# Crystals that contain gallium: minimum optical phonon frequency, maximum zone-centre phonon frequency without LO shift and mean nearest-neighbour distance

We used MACE 0.3.16 with MACE-MPA-0 to calculate the minimum optical phonon frequency, maximum zone-centre phonon frequency without LO shift and mean nearest-neighbour distance of 17 crystals that contain gallium. The table shows what came out.

| crystal | structure | min. optical phonon at Γ (cm⁻¹) | max. phonon at Γ, no LO shift (cm⁻¹) | mean nearest-neighbour distance (Å) |
|---|---|---|---|---|
| MgAl3GaCuO8 | R3m | 149.18 | 703.5 | 1.9455 |
| GaInN2 | R3m | 92.11 | 636.2 | 2.0132 |
| YGa2N3 | Cmcm | −282.71 | 660.3 | 2.0264 |
| LaYGa2O6 | R32 | −111.41 | 671.6 | 2.0600 |
| Ti2GaCuO6 | P4/mmm | −218.85 | 783.1 | 2.0731 |
| Ga2In3AsN4 | Imm2 | 32.33 | 556.5 | 2.1373 |
| Sc2Ga2InN5 | R3m | −97.36 | 588.5 | 2.2055 |
| Al4Ga2As5P | P3m1 | 39.89 | 389.1 | 2.4581 |
| Al2Ga3Co5 | R-3m | 108.36 | 313.2 | 2.4718 |
| Al2GaSb3 | P3m1 | 45.90 | 285.1 | 2.6852 |
| GaIn3Sb3P | Pmm2 | 41.41 | 278.2 | 2.7052 |
| SrGa2Pd2 | I4/mmm | 64.92 | 171.7 | 2.7191 |
| GaAu2 | P6_3/mmc | 21.00 | 146.9 | 2.7367 |
| BaCaGa4 | Pmmm | 65.08 | 204.4 | 2.8097 |
| GaSbSe3 | Immm | −83.88 | 152.4 | 2.8310 |
| ScZrGa2 | Pmmm | 96.01 | 208.2 | 2.9486 |
| Y4GaAgHg2 | R-3m | 44.25 | 127.5 | 3.1541 |

Crystals with a higher maximum zone-centre phonon frequency without LO shift mostly have a smaller mean nearest-neighbour distance. Ti2GaCuO6 and GaInN2 depart from this pattern. The maximum zone-centre phonon frequency without LO shift is higher for Ti2GaCuO6 (783.1 cm⁻¹) than for GaInN2 (636.2 cm⁻¹), yet the mean nearest-neighbour distance of Ti2GaCuO6, at 2.0731 Å, is larger than the 2.0132 Å found for GaInN2. If a frequency in the phonon table is below zero, it should be read as imaginary. This means the structure in this form is not stable. One limitation is that calculations like this say nothing about whether each crystal can be made. Some are so far only on paper.